The following table holds 13 films that contain silicon. For each of them the electron affinity, minimum direct gap, surface energy and ionisation energy were calculated with PBE, and the program used was Quantum ESPRESSO.

| crystal | crystal structure | film | electron affinity (eV) | minimum direct gap (eV) | surface energy (J/m²) | ionisation energy (eV) |
|---|---|---|---|---|---|---|
| CdSiO3(100) | C2/m | 6.7 Å | 4.678 | 2.291 | 0.1 | 7.0 |
| SnSiO4(100) | Pmn2_1 | 7.5 Å | 6.003 | 0.480 | 1.3 | 6.5 |
| Mg6SiGe2(100) | Immm | 9.1 Å | 3.469 | 0.348 | 0.7 | 3.8 |
| SiO2(001) | P4_12_12 | 8.8 Å | 4.462 | 3.673 | 1.9 | 8.1 |
| Si2GeC(11-20) | P3m1 | 7.1 Å | 4.364 | 0.406 | 0.8 | 4.7 |
| HfTiSi2C4(11-20) | P3m1 | 8.1 Å | 3.054 | 1.044 | 1.5 | 4.0 |
| SnGeSiC(11-20) | R3m | 7.5 Å | 4.285 | 0.287 | 1.0 | 4.5 |
| Mg2ZnSi3N6(010) | Cm | 4.6 Å | 3.901 | 1.228 | 1.3 | 5.0 |
| LaNbSi2O8(100) | I-4m2 | 6.9 Å | 4.644 | 2.561 | 0.4 | 7.1 |
| ZnSiO3(100) | C2/m | 17.8 Å | 4.911 | 1.373 | 1.6 | 6.3 |
| HfSiO4(001) | I4_1/a | 10.5 Å | 2.752 | 4.793 | 0.9 | 7.4 |
| TiSiO4(100) | Pmn2_1 | 8.5 Å | 4.021 | 2.191 | 1.2 | 6.2 |
| MgSiO3(100) | C2/m | 6.3 Å | 2.872 | 4.968 | 0.1 | 7.7 |

For these crystals, the electron affinity does not rise or fall in any regular way with the surface energy.